Substitution energy and distance to the site's neighbours of nitrogen-doped crystals

For 10 nitrogen-doped crystals, the table gives the substitution energy and distance to the site's neighbours that PBEsol calculations in VASP yield.

```
crystal,crystal structure,defect,substitution energy (eV),mean distance to neighbours (Å)
K3AuO,Pm-3m,"N-doped, cell of 35 atoms",5.19,2.70
Al2O3,C2/m,"N-doped, cell of 30 atoms",5.12,1.85
Sr2PdO3,Immm,"N-doped, cell of 30 atoms",4.38,1.92
Cu2O,Pn-3m,"N-doped, cell of 24 atoms",2.33,1.79
InSb,zinc blende,"N-doped, cell of 32 atoms",1.31,2.24
SiC,P6_3mc,"N-doped, cell of 32 atoms",-0.34,1.92
ScCrC2,P6_3/mmc,"N-doped, cell of 32 atoms",-0.50,1.51
Hf2HC,R-3m,"N-doped, cell of 28 atoms",-1.87,2.22
ZrHfC2,R-3m,"N-doped, cell of 28 atoms",-2.43,2.32
Mg2Ag2CO,R3m,"N-doped, −0.8% biaxial strain in the (0001) plane, cell of 24 atoms",-2.87,2.47
```

Of all entries, N-doped K3AuO has the highest substitution energy, at 5.19 eV, and N-doped Mg2Ag2CO the lowest substitution energy, at -2.87 eV. Across the table, the distance to the site's neighbours and the substitution energy vary without any evident connection.

The calculations treat the defects as neutral and take the pure elements as the source and sink of exchanged atoms.